## Point defects in crystals that contain germanium compared by outward shift of the neighbours, defect formation energy and density of states near the Fermi level

Each row of the table belongs to one of 11 point defects in crystals that contain germanium and gives outward shift of the neighbours, defect formation energy and density of states near the Fermi level, calculated with r2SCAN in VASP.

```
crystal      crystal structure                                                      defect  mean outward shift of neighbours (Å)  defect formation energy (eV)  DOS within 0.4 eV of the Fermi level (states/eV per atom)
Si2GeSnC2                   Cm                         Sn-on-Ge antisite, cell of 36 atoms                                 0.119                           1.5                                                      0.079
Ti3Co3Si2Ge              P-62m                         Ge-on-Si antisite, cell of 27 atoms                                 0.036                           0.5                                                      0.654
Si4GeSn2C5                P3m1                  Sn vacancy (site 2 of 2), cell of 35 atoms                                 0.093                           3.6                                                      0.158
W2Si3Ge                   P2/m                         Si-on-Ge antisite, cell of 24 atoms                                -0.023                          -0.7                                                      0.120
LiPd2Ge                Heusler                                Pd vacancy, cell of 31 atoms                                -0.158                           0.6                                                      0.384
Si4GeC3                   Pmm2           Ge-on-Si antisite (next to 2 C), cell of 32 atoms                                 0.088                           0.4                                                      0.076
Si5Ge2SnC4                  Cm                 Ge vacancy (next to 4 Si), cell of 23 atoms                                -0.255                           0.7                                                      0.123
Si2Ge3Sn                  P3m1                  Si vacancy (site 2 of 2), cell of 23 atoms                                -0.106                           2.5                                                      0.177
Ge9Sn                      R3m                  Ge vacancy (site 2 of 9), cell of 29 atoms                                -0.529                           1.9                                                      0.200
Si4GeC                    Imm2  C-on-Si antisite (next to 1 Ge and 3 Si), cell of 30 atoms                                -0.285                           1.0                                                      0.021
Co4SiGe                 Pmc2_1                         Co-on-Si antisite, cell of 24 atoms                                 0.012                           1.4                                                      0.719
```

Across the table, the density of states near the Fermi level and the defect formation energy vary without a clear connection. On average, the defect formation energy is 2.0 eV for the 5 crystals that contain tin and 0.5 eV for the others. Of the crystals in the table, the Sn vacancy in Si4GeSn2C5 has the highest defect formation energy, 3.6 eV, and the Si-on-Ge antisite in W2Si3Ge the lowest defect formation energy, -0.7 eV. For these energies, the defects are neutral and the pure elements serve as the source and sink of atoms.